## Maximum zone-centre phonon frequency without LO shift and elastic constant C33 in crystals that contain lead, calculated values

Values of maximum zone-centre phonon frequency without LO shift and elastic constant C33 for 12 crystals that contain lead. They were calculated in VASP with PBEsol.

| crystal | max. phonon at Γ, no LO shift (cm⁻¹) | C33 (GPa) |
|---|---|---|
| BaPb2As2 (P-3m1) | 132 | 38 |
| BaPbBi2 (P4/mmm) | 117 | 67 |
| SnPb2Se3 (P-3m1) | 154 | 78 |
| ZnPb2Te2S (P-3m1) | 193 | 80 |
| CdPbSe2 (R-3m) | 152 | 86 |
| CdPb2S3 (P-3m1) | 244 | 95 |
| La2TiPbO6 (R-3) | 641 | 146 |
| HfTiPb2O6 (P4mm) | 777 | 149 |
| Sn4PbS5 (I4/mmm) | 219 | 151 |
| LiGaPb2O6 (P-31m) | 666 | 203 |
| PbO2 (rutile) | 614 | 262 |
| ZrHfPb2O6 (P4/mmm) | 764 | 343 |

Maximum zone-centre phonon frequency without LO shift and elastic constant C33 tend to rise together. Where the maximum zone-centre phonon frequency without LO shift is higher, the elastic constant C33 is mostly higher. Compare HfTiPb2O6 with PbO2. HfTiPb2O6 has the higher maximum zone-centre phonon frequency without LO shift (777 cm⁻¹ against 614 cm⁻¹), but its elastic constant C33 is lower (149 GPa against 262 GPa). La2TiPbO6 and Sn4PbS5 also break the trend. La2TiPbO6 has the higher maximum zone-centre phonon frequency without LO shift (641 cm⁻¹ against 219 cm⁻¹), but its elastic constant C33 of 146 GPa is lower than the 151 GPa of Sn4PbS5.